In the following table I have gathered the formation energy, minimum optical phonon frequency and elastic constant C33 of 17 crystals of space group P3m1, which were obtained from PET-MAD-S 1.6 calculations carried out in UPET. While the other values come from the calculations, the mean atomic mass is fixed by the formula of each crystal.

| crystal | formation energy (eV/atom) | min. optical phonon at Γ (cm⁻¹) | mean atomic mass (u) | C33 (GPa) |
|---|---|---|---|---|
| Cd6TeSeS4 | −0.75 | 21 | 84.1 | 85 |
| CdHg2Te2S | −0.35 | 16 | 133.5 | 71 |
| Si6Ge9Sn | 0.04 | 32 | 58.8 | 152 |
| Ga5InAs2N4 | −0.26 | 27 | 55.8 | 126 |
| AlInBN3 | −0.50 | 53 | 32.4 | 499 |
| CuAg2Sn | 0.21 | 49 | 99.5 | 128 |
| Al3Sb2As | −0.34 | 49 | 66.6 | 114 |
| Hg4SeS3 | −0.23 | 19 | 122.2 | 82 |
| NaAgBr2 | −1.22 | 26 | 72.7 | 43 |
| InB3N4 | −0.38 | 128 | 25.4 | 615 |
| Ga5In3Sb8 | −0.21 | 20 | 104.2 | 98 |
| HfSi5C6 | −0.24 | 45 | 32.6 | 477 |
| Si5Ge2SnC4 | 0.32 | 60 | 37.7 | 315 |
| HfSi5Ge6 | 0.11 | 11 | 62.9 | 148 |
| Li6AlPb5 | −0.23 | 13 | 92.1 | 56 |
| MgHgS2 | −0.94 | 50 | 72.3 | 91 |
| AlAuSe2 | −0.41 | 35 | 95.5 | 58 |

The mean atomic mass and the elastic constant C33 appear to be inversely linked, since a higher mean atomic mass generally comes with a lower elastic constant C33 in this set. One exception can be seen when comparing Ga5In3Sb8 with NaAgBr2. Although Ga5In3Sb8 has the higher mean atomic mass (104.2 u against 72.7 u), its elastic constant C33 of 98 GPa is higher than that of NaAgBr2, which is 43 GPa. Among the 3 crystals that contain nitrogen, the elastic constant C33 averages 413 GPa, whereas the other crystals average 137 GPa. Of all the crystals in the table, InB3N4 has the highest elastic constant C33 at 615 GPa, while NaAgBr2 has the lowest elastic constant C33 at 43 GPa.